**Crystals that contain magnesium and their density, formation energy and volume per atom**

The following table gathers calculated density, formation energy and volume per atom for 10 crystals that contain magnesium. The calculations were performed in SevenNet at the SevenNet-l3i5+D3(BJ) level. The mean atomic mass is not a result of the calculations but follows directly from the chemical formula.

| crystal | structure | density (g/cm³) | formation energy (eV/atom) | volume per atom (Å³) | mean atomic mass (u) |
|---|---|---|---|---|---|
| Mg2SiO4 | P-3m1 | 3.2 | −2.84 | 10.5 | 20.1 |
| MgCdGe2O6 | R3 | 5.9 | −1.85 | 10.7 | 37.8 |
| Mg3ZnO4 | P-3m1 | 3.8 | −2.42 | 11.2 | 25.3 |
| MgTi2O5 | Cmcm | 3.6 | −3.03 | 11.5 | 25.0 |
| Mg2SnO4 | P-3m1 | 4.5 | −2.16 | 12.1 | 33.0 |
| LaYMgO4 | Aem2 | 5.7 | −3.26 | 13.1 | 45.2 |
| Mg7HgSe2S6 | Cm | 3.2 | −1.27 | 23.6 | 45.1 |
| MgTiS3 | P4mm | 2.3 | −1.11 | 23.9 | 33.7 |
| Mg5TeS4 | I-4m2 | 2.6 | −1.34 | 24.1 | 37.7 |
| Na2MgPb | P6_3/mmc | 4.2 | −0.13 | 27.6 | 69.4 |

At 27.6 Å³, the volume per atom of Na2MgPb is the largest in the table, whereas that of Mg2SiO4, at 10.5 Å³, is the smallest. A larger volume per atom tends to accompany a higher formation energy in this table. Compare LaYMgO4 with MgCdGe2O6: the volume per atom is larger for LaYMgO4 (13.1 Å³, against 10.7 Å³), whereas the formation energy is lower (−3.26 eV/atom, against −1.85 eV/atom). If one separates the 6 crystals that contain oxygen from the others, the mean volume per atom is 11.5 Å³ in the first group and 24.8 Å³ in the second.